Calculated band gap, work function, surface energy and mean nearest-neighbour distance of films that contain sulfur

The table lists the band gap, work function, surface energy and mean nearest-neighbour distance of 10 films that contain sulfur, calculated with r2SCAN in the unnamed code.

\begin{tabular}{lrrrrrr}
\hline
crystal & crystal structure & film & band gap (eV) & work function (eV) & surface energy (J/m²) & mean nearest-neighbour distance (Å) \\
\hline
Sn4S5(001) & I4/m & 5.5 Å & 0.0 & 4.8 & 0.2 & 2.58 \\
TaNb3S8(100) & Cmmm & 8.5 Å & 0.0 & 5.3 & 0.4 & 2.36 \\
NiS(11-20) & R3m & 14.1 Å & 0.0 & 5.5 & 0.7 & 2.21 \\
LuS(10-10) & NiAs type & 15.7 Å & 0.0 & 3.8 & 1.0 & 2.69 \\
NbS(10-10) & NiAs type & 8.5 Å & 0.0 & 4.2 & 1.0 & 2.44 \\
ZrS(10-10) & NiAs type & 5.8 Å & 0.0 & 3.4 & 1.0 & 2.60 \\
CeS(110) & rock salt & 10.1 Å & 0.0 & 2.3 & 1.3 & 2.80 \\
ThS(110) & rock salt & 4.0 Å & 0.0 & 3.0 & 1.3 & 2.84 \\
Sc6As2S(110) & C2/m & 14.1 Å & 0.0 & 3.4 & 1.5 & 2.62 \\
Zr2S(11-20) & CdI2 type & 14.1 Å & 0.0 & 3.3 & 1.7 & 2.56 \\
\hline
\end{tabular}

The mean nearest-neighbour distance ranges from 2.21 Å for NiS(11-20) to 2.84 Å for ThS(110). On the whole, the mean nearest-neighbour distance is smaller where the work function is larger. The tendency does not hold for LuS(10-10) and Zr2S(11-20). Although LuS(10-10) has the larger work function of the two (3.8 eV, 3.3 eV), its mean nearest-neighbour distance of 2.69 Å is larger than the 2.56 Å of Zr2S(11-20).